## Calculated Young's modulus, minimum optical phonon frequency and minimum direct gap of crystals that contain aluminium

This entry gives the calculated Young's modulus, minimum optical phonon frequency and minimum direct gap for 11 crystals that contain aluminium, obtained with PBEsol in Quantum ESPRESSO 7.5.

| crystal | Young's modulus (GPa) | min. optical phonon at Γ (cm⁻¹) | minimum direct gap (eV) |
|---|---|---|---|
| Al3InO6 (R3) | 295 | 174.97 | 3.765 |
| ScAlIn2N4 (Cmmm) | 294 | 104.06 | 1.061 |
| Ga3AlN4 (P-43m) | 273 | 188.35 | 2.295 |
| LiHfAlPd (F-43m) | 188 | 168.66 | 1.353 |
| TiAlAu (half-Heusler) | 152 | 228.51 | 0.758 |
| AlGa2P2N (Cm) | 151 | 109.47 | 0.414 |
| Al2GaP2N (I-4m2) | 149 | 103.43 | 0.350 |
| YAl2InN4 (P-42m) | 148 | 135.02 | 1.858 |
| AlIn4P5 (I-4m2) | 89 | 53.91 | 0.946 |
| AlGa3Sb2As2 (P-4m2) | 87 | 50.95 | 0.300 |
| Al3BiAs2 (Imm2) | 84 | 52.90 | 0.585 |

Crystals with a higher minimum optical phonon frequency tend to have a higher Young's modulus as well, though not in every case. Compared with ScAlIn2N4, TiAlAu has a higher minimum optical phonon frequency (228.51 cm⁻¹ against 104.06 cm⁻¹) and still a Young's modulus that is lower (152 GPa against 294 GPa).